Calculated densities of states near the Fermi level of crystals of space group P3m1 that contain sulfur

Calculations with CP2K at the optB88-vdW level furnish the densities of states near the Fermi level of the 9 crystals of space group P3m1 that contain sulfur collected in the following table. Structural relaxation had been carried out in advance with PBE+D3(BJ). The mean atomic mass depends only on the formula and is therefore not a calculated quantity.

| crystal | mean atomic mass (u) | DOS within 0.2 eV of the Fermi level (states/eV per atom) |
|---|---|---|
| Pt2Se3S | 109.86 | 0.19 |
| TaWSe3S | 105.63 | 0.44 |
| HfSnTe2S2 | 102.75 | 0.27 |
| Ga2Au2Se3S | 100.29 | 0.57 |
| NbWSe2S2 | 83.13 | 0.47 |
| NbWSeS3 | 75.32 | 0.46 |
| Zr2TeS3 | 67.70 | 0.51 |
| NbSnSeS3 | 64.46 | 0.51 |
| Ti2TeS3 | 53.25 | 0.64 |

In most cases, the crystal with the higher mean atomic mass of a given pair is the one with the lower density of states near the Fermi level. Compare Ga2Au2Se3S with NbWSeS3: the mean atomic mass is higher for Ga2Au2Se3S (100.29 u, against 75.32 u), whereas the density of states near the Fermi level is higher (0.57 states/eV per atom, against 0.46 states/eV per atom).